# Crystals that contain platinum: densities of states near the Fermi level

We calculated the densities of states near the Fermi level for 7 crystals that contain platinum with LDA in SIESTA, and the results are listed below. Keep in mind that the structures were first relaxed with r2SCAN+D3(BJ), and only then were the values calculated with another method. One column is different from the rest: the mean atomic mass follows from the formula and is not a calculated result.

| crystal | structure | DOS within 0.2 eV of the Fermi level (states/eV per atom) | mean atomic mass (u) |
|---|---|---|---|
| TaPtSe4 | P-3m1 | 0.39 | 115.3 |
| TiPtSe4 | P2/m | 0.29 | 93.1 |
| VPt2Te3Se3 | P3m1 | 0.45 | 117.9 |
| TaPt2Te3Se3 | P3m1 | 0.46 | 132.3 |
| PtMoSeS3 | Pm | 0.56 | 77.7 |
| NbPt2Te3Se3 | P3m1 | 0.49 | 122.5 |
| TaPt2Se4S2 | P3m1 | 0.28 | 105.7 |

The density of states near the Fermi level does not follow the mean atomic mass in any clear way for these crystals. If you take only the 3 crystals that contain tellurium, their density of states near the Fermi level averages 0.47 states/eV per atom, compared with 0.38 states/eV per atom for the rest. The highest density of states near the Fermi level belongs to PtMoSeS3 (0.56 states/eV per atom), and the lowest to TaPt2Se4S2 (0.28 states/eV per atom). For VPt2Te3Se3 0.45 states/eV per atom, NbPt2Te3Se3 0.49 states/eV per atom, TaPt2Te3Se3 0.46 states/eV per atom, where one element moves down its group and the rest stays the same, the density of states near the Fermi level does not follow a single direction.